The table below lists the ionisation energy, electron affinity and minimum direct gap of 8 films that contain hydrogen, all calculated with PBE in SIESTA 5.4.2. Before these calculations, the structures were relaxed with PBEsol, which is a different method from the one used for the values here.

| crystal | crystal structure | film | ionisation energy (eV) | electron affinity (eV) | minimum direct gap (eV) |
|---|---|---|---|---|---|
| AlH3(11-20) | R-3c | 11.0 Å | 6.5 | 4.49 | 2.40 |
| CuH(10-10) | wurtzite | 4.9 Å | 4.2 | 4.03 | 1.71 |
| Si3H(111) | – | 9 Å, H-capped, H at the surface | 4.8 | 3.68 | 1.83 |
| LaAlH6(11-20) | R-3m | 12.9 Å | 5.3 | 2.98 | 2.80 |
| AlHO2(001) | Pa-3 | 11.9 Å | 7.0 | 2.67 | 4.37 |
| K2PtH4(100) | I4/mmm | 14.2 Å | 4.7 | 2.19 | 2.60 |
| La4H3N3(100) | P2/m | 6.0 Å | 3.6 | 2.01 | 1.89 |
| MgZnHF3(110) | Cmcm | 4.5 Å | 7.9 | 1.58 | 6.32 |

The minimum direct gap is largest for MgZnHF3(110) (6.32 eV) and smallest for CuH(10-10) (1.71 eV). As a rough guide, the crystals whose ionisation energy is higher are mostly also the ones whose minimum direct gap is larger. An example that does not fit is AlH3(11-20), whose ionisation energy of 6.5 eV is higher than the 5.3 eV of LaAlH6(11-20), while its minimum direct gap, at 2.40 eV, is smaller than the 2.80 eV of LaAlH6(11-20).